The table below holds the band gap and effective electron mass of 15 crystals of space group Pm, obtained from LDA calculations performed in GPAW. All structures had been relaxed with PBEsol prior to these calculations. The mean atomic mass requires no calculation, as the formula determines it.

```
crystal        band gap (eV)  mean atomic mass (u)  electron mass (mₑ)
Mg2ZnCdTe4             1.119                 92.10                0.10
Cd2SeS                 0.518                 83.96                0.07
Mg2Cd2HgSe4S           0.321                 82.20                0.06
Mg2Zn2Te3Se            0.648                 80.14                0.10
Mg3CdHgSe4S            0.512                 73.39                0.09
Ta3VS10                0.460                 65.31                1.60
Al8SbAs7               1.117                 53.88                0.14
Si2PbN4                0.779                 45.63                0.34
Mg2ZnCdS4              1.875                 44.33                0.18
ZnGeO2                 1.677                 42.50                0.44
MgZn2CdO4              0.637                 41.43                0.15
MgZnGe2O4              1.682                 37.37                0.39
SiGe2SnO8              1.678                 35.00                0.26
YAl4Ga3N8              2.376                 32.38                0.26
Li4MgZnSiGeO8          3.754                 21.63                0.45
```

Among these crystals, the effective electron mass of Ta3VS10 is largest, at 1.60 mₑ. That of Mg2Cd2HgSe4S is smallest, at 0.06 mₑ. In most cases, the effective electron mass is smaller where the mean atomic mass is higher. Ta3VS10 departs from this trend: its mean atomic mass of 65.31 u exceeds the 35.00 u of SiGe2SnO8, yet its effective electron mass of 1.60 mₑ is larger than the 0.26 mₑ of SiGe2SnO8. Likewise, ZnGeO2 combines a higher mean atomic mass than YAl4Ga3N8 (42.50 u vs. 32.38 u) with a larger effective electron mass (0.44 mₑ vs. 0.26 mₑ). A mean effective electron mass of 0.11 mₑ is found for the 6 crystals that contain cadmium, against 0.44 mₑ for all others.